# Table of density of states near the Fermi level, formation energy and mean nearest-neighbour distance for crystals of space group Fm-3m

For 8 crystals of space group Fm-3m, the density of states near the Fermi level, formation energy and mean nearest-neighbour distance were calculated with SCAN, using VASP, and are collected in the table below.

```
crystal    DOS within 0.2 eV of the Fermi level (states/eV per atom)  formation energy (eV/atom)  mean nearest-neighbour distance (Å)
Cu3Sn                                                            0.2                      0.0653                                2.622
Pd3Sn                                                            0.4                     -0.4586                                2.743
Li3Au                                                            0.3                     -0.5113                                2.681
Ca6SiSnN2                                                        0.7                     -0.8502                                2.616
Ca6AuSiN2                                                        0.6                     -0.8588                                2.594
Ca6SiBiN2                                                        0.5                     -0.9701                                2.616
NaLaTa2O6                                                        0.3                     -3.0125                                2.162
KLaTa2O6                                                         0.3                     -3.0483                                2.173
```

The formation energy ranges from -3.0483 eV/atom for KLaTa2O6 to 0.0653 eV/atom for Cu3Sn. On the whole, the formation energy and the mean nearest-neighbour distance rise together: where the formation energy is higher, the mean nearest-neighbour distance is mostly larger too.

An exception can be seen in Cu3Sn and Pd3Sn. With a formation energy of 0.0653 eV/atom against -0.4586 eV/atom, Cu3Sn has the higher formation energy, and still its mean nearest-neighbour distance is smaller: 2.622 Å against 2.743 Å for Pd3Sn. A mean formation energy of -0.4145 eV/atom is found for the 3 crystals that contain tin, against -1.6802 eV/atom for the remaining ones.